## Density of states near the Fermi level and work function, calculated for single layers

Calculated values of density of states near the Fermi level and work function are given for 16 single layers. The calculations used PBEsol in VASP 6.6.1.

```
crystal     DOS within 0.2 eV of the Fermi level (states/eV per atom)  work function (eV)
FeRuCS                                                           0.91                5.09
VF3                                                              0.85                5.69
ZnPd5Br2                                                         0.82                4.99
NiClO                                                            0.70                5.98
SbTe2                                                            0.69                5.04
CuSe                                                             0.63                5.63
Cr3S4                                                            0.58                5.28
PtMoS4                                                           0.52                5.46
ZrTiSn2Te8                                                       0.48                5.07
MnCrO4                                                           0.43                7.03
GaSb                                                             0.41                4.28
ZrRe2O8                                                          0.39                5.25
CdSnTe2                                                          0.38                4.31
GaSbTe2Se                                                        0.35                4.93
TiSn3Se8                                                         0.17                5.70
Ta2PdS6                                                          0.16                5.52
```

Of all the entries, FeRuCS has the highest density of states near the Fermi level, at 0.91 states/eV per atom. The lowest density of states near the Fermi level, 0.16 states/eV per atom, is found for Ta2PdS6. The work function does not follow the density of states near the Fermi level in any clear way here. The 3 crystals that contain tin have a mean density of states near the Fermi level of 0.34 states/eV per atom, against 0.57 states/eV per atom for the others.